Below are the density of states near the Fermi level and change in volume per atom of 7 point defects in crystals that contain arsenic. Each value comes from an LAK calculation carried out in VASP 6.6.1.

| crystal | crystal structure | defect | DOS within 0.4 eV of the Fermi level (states/eV per atom) | change in volume (%) |
|---|---|---|---|---|
| Nb3AsP2 | Cm | 25% C | 0.281 | -3.0 |
| InAs | rock salt | 12.5% Si | 0.518 | 0.0 |
| TiAs | P6_3/mmc | Ge-doped, cell of 32 atoms | 0.528 | 0.1 |
| GaInAsN | P3m1 | Sn-doped, cell of 32 atoms | 0.108 | 0.9 |
| B4AsPN2 | P1 | 25% C | 0.057 | 1.0 |
| FeNiAs4 | R-3m | Ru-doped, cell of 24 atoms | 0.508 | 1.5 |
| Nb4AsP3 | Pmm2 | 25% Zr, −2% biaxial strain in the (001) plane | 0.497 | 2.9 |

Knowing the change in volume per atom of one of these crystals tells us little about its density of states near the Fermi level.